Computed mean nearest-neighbour distance and maximum atomic spin moment for crystals that contain selenium

Here we compare 21 crystals that contain selenium by their mean nearest-neighbour distance and maximum atomic spin moment. Every value comes from a PBEsol calculation in the unnamed code.

| crystal | mean nearest-neighbour distance (Å) | max. spin moment of an atom (μB) |
|---|---|---|
| GaMo4Se4S4 (Cm) | 2.3659 | 0.143 |
| Hf2TiSe6 (Immm) | 2.6892 | 0.468 |
| Fe3Se4 (C2/m) | 2.3420 | 1.142 |
| Ba2CoCu2SeSO2 (Cmmm) | 2.3062 | 1.944 |
| VSe (Cmcm) | 2.5505 | 1.955 |
| MnCu3Se2S2 (Cmm2) | 2.2348 | 2.062 |
| FeCu3Se4 (P-43m) | 2.3585 | 2.642 |
| CsErSe3S (Aem2) | 2.6174 | 2.653 |
| Cr2CdSe4 (spinel) | 2.5269 | 2.795 |
| FeGe2Te2Se (P1) | 2.6167 | 2.850 |
| MnPtSe2 (Pmma) | 2.5504 | 3.173 |
| Sr2Fe2Se2OF2 (I4/mmm) | 2.3535 | 3.197 |
| MnCoSeS (R3m) | 2.3474 | 3.426 |
| La2Mn2Se2O3 (I4/mmm) | 2.3320 | 3.587 |
| Mn2CrSe3 (C2/m) | 2.5517 | 3.675 |
| MnCdTeSe (Cm) | 2.5555 | 3.945 |
| MnCd3Se4 (Pmm2) | 2.5587 | 4.028 |
| MnZnSeS (R3m) | 2.5604 | 4.045 |
| MnPt2Se3 (P-3m1) | 2.5013 | 4.093 |
| MgMnSeS (R3m) | 2.6080 | 4.234 |
| Gd2SeO2 (P-3m1) | 2.4281 | 6.781 |

Gd2SeO2 has the largest maximum atomic spin moment in the table, 6.781 μB, while GaMo4Se4S4 has the smallest, 0.143 μB. The maximum atomic spin moments scatter without a clear trend when we order the crystals by mean nearest-neighbour distance. GaMo4Se4S4 and Sr2Fe2Se2OF2 have nearly the same mean nearest-neighbour distance, 2.3659 Å and 2.3535 Å, but clearly different maximum atomic spin moments, 0.143 μB and 3.197 μB.